# Sulfur-doped crystals: change in volume per atom, density of states near the Fermi level and distance to the site's neighbours

For 10 sulfur-doped crystals, the change in volume per atom, density of states near the Fermi level and distance to the site's neighbours are given in the following table. The values were obtained from calculations with PBEsol in the unnamed code.

```
crystal     crystal structure                     defect  change in volume (%)  DOS within 0.4 eV of the Fermi level (states/eV per atom)  mean distance to neighbours (Å)
Ca2CuO3                  Immm  S-doped, cell of 30 atoms                 6.420                                                        0.1                            2.152
Si3GeC                     Cm  S-doped, cell of 30 atoms                 3.776                                                        0.1                            2.419
Nb2AlN3                  C2/m  S-doped, cell of 36 atoms                 3.306                                                        0.3                            2.347
MoN                   WC type  S-doped, cell of 36 atoms                 2.525                                                        0.5                            2.303
Ba3TiTa2O9              P-3m1  S-doped, cell of 45 atoms                 2.493                                                        0.2                            2.325
Zr3InN2              P6_3/mmc  S-doped, cell of 36 atoms                 2.096                                                        0.4                            2.456
Zr5Sn2C3                 R-3m  S-doped, cell of 30 atoms                 1.802                                                        0.4                            2.466
TaC                 rock salt  S-doped, cell of 54 atoms                 1.632                                                        0.3                            2.430
Nb2AsP                   Imm2  S-doped, cell of 36 atoms                −0.667                                                        0.3                            2.541
Hf5Te4                   I4/m  S-doped, cell of 27 atoms                −1.496                                                        0.5                            2.674
```

It can be seen that change in volume per atom and distance to the site's neighbours mostly run in opposite directions: the crystals with a larger change in volume per atom usually have a smaller distance to the site's neighbours. Not all crystals follow the trend, as S-doped Si3GeC and S-doped MoN show. The change in volume per atom is larger for S-doped Si3GeC (3.776 % versus 2.525 %), but the distance to the site's neighbours of S-doped Si3GeC, 2.419 Å, is larger than that of S-doped MoN, 2.303 Å. For S-doped Ca2CuO3, the change in volume per atom is largest in the table, at 6.420 %. For S-doped Hf5Te4, it is smallest, at −1.496 %.